The table lists the effective hole mass and volume per atom of 14 crystals of space group P3m1, calculated with PBEsol in Quantum ESPRESSO.

```
crystal     hole mass (mₑ)  volume per atom (Å³)
ScInBN3              0.639                 9.658
Al4GaBN6             0.836                 9.905
Si5SnC6              0.606                11.226
MgTiAlInN4           0.574                11.981
ScAlIn4N6            0.321                14.357
SrAlGeH              0.583                18.722
Zn6BeHgS8            0.745                19.235
MgZn5S6              0.476                19.704
Zn4SeS3              0.368                19.922
CaZn3S4              0.631                21.443
Al2InP3              0.295                21.971
Zn4TeSe3             0.241                23.706
LaAlP2               0.465                26.998
MgCd2Te2Se           0.212                31.551
```

In most cases, the effective hole mass is smaller where the volume per atom is larger. CaZn3S4 departs from this trend: its volume per atom of 21.443 Å³ exceeds the 14.357 Å³ of ScAlIn4N6, yet its effective hole mass of 0.631 mₑ is larger than the 0.321 mₑ of ScAlIn4N6.

Al4GaBN6 has the largest effective hole mass in the table at 0.836 mₑ, while MgCd2Te2Se has the smallest at 0.212 mₑ. For the 3 crystals that contain selenium, the effective hole mass averages 0.274 mₑ, compared with 0.561 mₑ for the rest.